The unnamed code was used with r2SCAN to calculate minimum direct gap, electron affinity and ionisation energy. The calculations cover 10 films with (001) faces that contain oxygen. The table below gives the results.

```json
[
  {"crystal": "SnO2(001)", "crystal structure": "Pbcn", "film": "5.2 Å", "minimum direct gap (eV)": 1.46, "electron affinity (eV)": 6.141, "ionisation energy (eV)": 7.603},
  {"crystal": "GeSnO4(001)", "crystal structure": "P2_1/c", "film": "5.1 Å", "minimum direct gap (eV)": 1.61, "electron affinity (eV)": 6.022, "ionisation energy (eV)": 7.631},
  {"crystal": "GeO2(001)", "crystal structure": "P4_12_12", "film": "10.8 Å", "minimum direct gap (eV)": 2.82, "electron affinity (eV)": 5.518, "ionisation energy (eV)": 8.327},
  {"crystal": "RuWO4(001)", "crystal structure": "P-42_1m", "film": "17.0 Å", "minimum direct gap (eV)": 0.30, "electron affinity (eV)": 5.458, "ionisation energy (eV)": 5.743},
  {"crystal": "Ga2O3(001)", "crystal structure": "C2/m", "film": "16.9 Å", "minimum direct gap (eV)": 1.77, "electron affinity (eV)": 5.313, "ionisation energy (eV)": 7.064},
  {"crystal": "CdO(001)", "crystal structure": "P4_2/mnm", "film": "5.4 Å", "minimum direct gap (eV)": 0.74, "electron affinity (eV)": 4.834, "ionisation energy (eV)": 5.578},
  {"crystal": "In2MoO6(001)", "crystal structure": "P4_2/mnm", "film": "4.8 Å", "minimum direct gap (eV)": 1.65, "electron affinity (eV)": 3.816, "ionisation energy (eV)": 5.357},
  {"crystal": "HfTiO4(001)", "crystal structure": "P2/c", "film": "10.3 Å", "minimum direct gap (eV)": 2.65, "electron affinity (eV)": 3.645, "ionisation energy (eV)": 6.291},
  {"crystal": "Al2O3(001)", "crystal structure": "C2/m", "film": "22.0 Å", "minimum direct gap (eV)": 3.71, "electron affinity (eV)": 3.136, "ionisation energy (eV)": 6.845},
  {"crystal": "Na2Be2O3(001)", "crystal structure": "P2_1/c", "film": "4.9 Å", "minimum direct gap (eV)": 3.67, "electron affinity (eV)": 1.364, "ionisation energy (eV)": 4.939}
]
```

The ionisation energy ranges from 4.939 eV for Na2Be2O3(001) to 8.327 eV for GeO2(001). Sorting by ionisation energy gives a rough picture of the electron affinity. Crystals with a higher ionisation energy mostly also have a larger electron affinity. Al2O3(001) and CdO(001) are an example of an exception. Although the ionisation energy of Al2O3(001) is higher, at 6.845 eV against 5.578 eV, its electron affinity is smaller, at 3.136 eV against 4.834 eV.